## Poisson's ratio and band gap of crystals that contain caesium

The Poisson's ratio and band gap below are computed values. We got them with r2SCAN in GPAW 26.7.0, for 10 crystals that contain caesium.

| crystal | structure | Poisson's ratio | band gap (eV) |
|---|---|---|---|
| Cs2AgBiBr6 | Fm-3m | 0.33 | 1.6 |
| CsPbI3 | cubic perovskite | 0.30 | 1.7 |
| CsF | P6_3/mmc | 0.38 | 5.2 |
| Cs2BrCl | Heusler | 0.27 | 5.6 |
| Cs3Bi | Fm-3m | 0.30 | 0.8 |
| CsRbCd2Br6 | Fm-3m | 0.30 | 1.4 |
| CsCdBr3 | cubic perovskite | 0.29 | 1.4 |
| CsPbI3 | Cmcm | 0.31 | 2.7 |
| CsAlS2 | C2/c | 0.30 | 4.1 |
| Cs2InAgBr6 | Fm-3m | 0.32 | 0.7 |

The band gap doesn't tell you much about the Poisson's ratio here. They aren't related in any clear way. The Poisson's ratio runs from 0.27 for Cs2BrCl up to 0.38 for CsF.